### Volume per atom and density for crystals of space group I4/mmm

The table lists the volume per atom and density of 10 crystals of space group I4/mmm, calculated with MACE-MPA-0 in MACE. Only the mean atomic mass is not a calculated value. It is derived from the formula.

| crystal | mean atomic mass (u) | volume per atom (Å³) | density (g/cm³) |
|---|---|---|---|
| Mg12In2CdAg | 46.3 | 21.95 | 3.51 |
| PbSb2As2O9 | 53.2 | 15.08 | 5.85 |
| VNi3 | 56.8 | 11.33 | 8.32 |
| LaCo2P2 | 63.7 | 16.03 | 6.60 |
| GdRu2Si2 | 83.1 | 17.10 | 8.07 |
| Ca4Bi2S | 87.2 | 32.40 | 4.47 |
| VPd3 | 92.6 | 14.82 | 10.37 |
| Nb | 92.9 | 18.38 | 8.40 |
| La2P | 102.9 | 26.80 | 6.38 |
| VPt3 | 159.0 | 14.96 | 17.65 |

The density is highest for VPt3 and lowest for Mg12In2CdAg, with values of 17.65 g/cm³ and 3.51 g/cm³. The density mostly runs against the volume per atom. A crystal whose volume per atom is larger usually has a lower density. Nb goes against this tendency. Its volume per atom is larger than that of PbSb2As2O9 (18.38 Å³ against 15.08 Å³), yet its density is higher (8.40 g/cm³ against 5.85 g/cm³). The higher density of Nb comes from its heavier atoms. Their mean mass is 92.9 u, compared with 53.2 u for PbSb2As2O9, and this outweighs the larger volume per atom of Nb.